# Results for crystals that contain oxygen: formation energy, Debye temperature and Poisson's ratio

Using MACE with MACE-MPA-0, I calculated the formation energy, Debye temperature and Poisson's ratio of 14 crystals that contain oxygen, as listed below.

```
crystal       structure  formation energy (eV/atom)  elastic Debye temperature (K)  Poisson's ratio
LaYTi2O6         P4/mmm                     -3.2391                            534           0.3357
Ba2LaTi3O8       P4/mmm                     -3.1625                            490           0.2751
Mg3HgO4              Cm                     -2.1186                            353           0.3442
CdGeH2O4             Pm                     -1.3974                            498           0.2813
NbAlO4             C2/m                     -2.9498                            600           0.3069
HfSiGeSnO8           P2                     -2.4771                            484           0.3454
Mg4SiGeO8           I-4                     -2.6843                            525           0.3050
SrLi2MgAsPO8         P3                     -2.4872                            518           0.2746
Cd2SnO4            Imma                     -1.4772                            334           0.3488
Ba3HfTi2O9         Cmm2                     -3.3268                            480           0.2430
Mg3Cu5O8             Pm                     -1.3570                            333           0.4100
CaCeZr2O7          Imma                     -3.4582                            528           0.2742
ScIn3O6             R32                     -2.1987                            457           0.3189
SrLi8CdB4O12       P2/m                     -2.3969                            491           0.3142
```

The lowest formation energy belonged to CaCeZr2O7 (-3.4582 eV/atom) and the highest formation energy to Mg3Cu5O8 (-1.3570 eV/atom). Crystals with a higher formation energy mostly had a higher Poisson's ratio as well. One exception was CdGeH2O4: its formation energy was higher than that of LaYTi2O6 (-1.3974 eV/atom against -3.2391 eV/atom), yet its Poisson's ratio was lower (0.2813 against 0.3357). Similar formation energy did not mean similar Poisson's ratio here: HfSiGeSnO8 and SrLi2MgAsPO8 had -2.4771 eV/atom and -2.4872 eV/atom, but 0.3454 and 0.2746.